Band gaps of crystals that contain selenium

This table summarises the band gaps of 10 crystals that contain selenium. The values are not measured but were calculated with SCAN in GPAW 26.7.0. These calculations start from structures that had already been relaxed with r2SCAN+D3(BJ). It should be kept in mind that the mean atomic mass is determined by the formula, not by the calculations.

```json
[
  {"crystal": "Se3Cl2", "structure": "P2_1/c", "band gap (eV)": 1.844, "mean atomic mass (u)": 61.56},
  {"crystal": "Ga4Se3S", "structure": "P3m1", "band gap (eV)": 1.366, "mean atomic mass (u)": 68.48},
  {"crystal": "TaNbSeS3", "structure": "P3m1", "band gap (eV)": 0.000, "mean atomic mass (u)": 74.83},
  {"crystal": "HfWTe2Se2", "structure": "P-6m2", "band gap (eV)": 0.000, "mean atomic mass (u)": 129.25},
  {"crystal": "HfWSe2S2", "structure": "P3m1", "band gap (eV)": 0.000, "mean atomic mass (u)": 97.40},
  {"crystal": "TaWSeS3", "structure": "P3m1", "band gap (eV)": 0.000, "mean atomic mass (u)": 89.99},
  {"crystal": "Hf3Se5S", "structure": "R3", "band gap (eV)": 0.871, "mean atomic mass (u)": 106.93},
  {"crystal": "Ga2In2SeS3", "structure": "Cm", "band gap (eV)": 1.316, "mean atomic mass (u)": 68.03},
  {"crystal": "Sn3Se4S2", "structure": "P-3m1", "band gap (eV)": 0.877, "mean atomic mass (u)": 81.79},
  {"crystal": "TiWSe2S2", "structure": "P3m1", "band gap (eV)": 0.000, "mean atomic mass (u)": 75.63}
]
```

In general, the mean atomic mass decreases as the band gap increases, although the correspondence is not strict. One departure concerns Hf3Se5S and TaNbSeS3. With a band gap of 0.871 eV, Hf3Se5S exceeds TaNbSeS3 (0.000 eV), while its mean atomic mass, at 106.93 u, is higher than that of TaNbSeS3, at 74.83 u. The 4 crystals that contain tungsten have a mean band gap of 0.000 eV, compared with 1.046 eV for the remainder.